Collected here are the maximum atomic spin moment and gap between filled and empty levels of 14 aluminium vacancies in crystals that contain nitrogen, as obtained from PBE calculations in VASP 6.6.1.

\begin{tabular}{lrrrr}
\hline
crystal & crystal structure & defect & max. spin moment of an atom (μB) & gap between filled and empty levels (eV) \\
\hline
Al2Ga3InN6 & Cm & Al vacancy (site 1 of 2), cell of 35 atoms & 0.444 & 0.108 \\
Al5BN6 & R3 & Al vacancy (site 2 of 3), cell of 47 atoms & 0.478 & 0.557 \\
Al6PN5 & Cm & Al vacancy (site 1 of 6), cell of 35 atoms & 0.396 & 0.243 \\
AlGa2N3 & P3m1 & Al vacancy (site 2 of 2), cell of 35 atoms & 0.466 & 0.000 \\
AlGaIn2N4 & Pm & Al vacancy, cell of 31 atoms & 0.449 & 0.183 \\
Al6GaBN8 & P-42m & Al vacancy (site 3 of 3), cell of 31 atoms & 0.319 & 0.495 \\
Ga3AlN4 & P-43m & Al vacancy, cell of 31 atoms & 0.425 & 0.410 \\
AlB2N3 & Cmc2\_1 & Al vacancy, cell of 47 atoms & 0.399 & 0.000 \\
AlBN2 & P-4m2 & Al vacancy, cell of 31 atoms & 0.163 & 0.000 \\
Al3InN4 & P-43m & Al vacancy, cell of 31 atoms & 0.406 & 0.029 \\
AlN & wurtzite & Al vacancy, −1.5\% biaxial strain in the (0001) plane, cell of 35 atoms & 0.419 & 0.406 \\
Al5GaN6 & Cm & Al vacancy (site 4 of 5), cell of 35 atoms & 0.425 & 0.302 \\
TaAlN2O & Cc & Al vacancy, cell of 39 atoms & 0.534 & 0.000 \\
YAl3Ga2N6 & Cm & Al vacancy (site 3 of 3), cell of 35 atoms & 0.462 & 0.051 \\
\hline
\end{tabular}

No clear relation between gap between filled and empty levels and maximum atomic spin moment appears in this table.